## Calculated electron mean free path at 300 K and bulk modulus of crystals that contain aluminium

Below are the electron mean free path at 300 K and bulk modulus of 9 crystals that contain aluminium. The values come from PBEsol calculations done in the unnamed code, not from measurement.

```
crystal	electron mean free path at 300 K (nm)	bulk modulus (GPa)
Al6Ag (R-3)	12.84	88.2
Al5Ru (I4/mcm)	4.68	110.4
AlCuAg (P3m1)	14.47	120.8
TiAlCu2 (P4mm)	5.57	139.5
Ti2AlMo (P4/mmm)	5.12	145.9
Al3Rh (Cu3Au type)	10.99	147.4
AlCu2Pt (P-3m1)	15.29	173.8
Al3CoNiRu (P4mm)	21.21	191.7
AlRh2W (P4/mmm)	23.29	262.2
```

As a rule, the electron mean free path at 300 K tends to be longer where the bulk modulus is higher. An example that does not fit is Ti2AlMo, whose bulk modulus (145.9 GPa) is higher than that of Al6Ag (88.2 GPa), although its electron mean free path at 300 K (5.12 nm) is shorter than that of Al6Ag (12.84 nm). At the top of the range in bulk modulus sits AlRh2W with 262.2 GPa, and at the bottom Al6Ag with 88.2 GPa.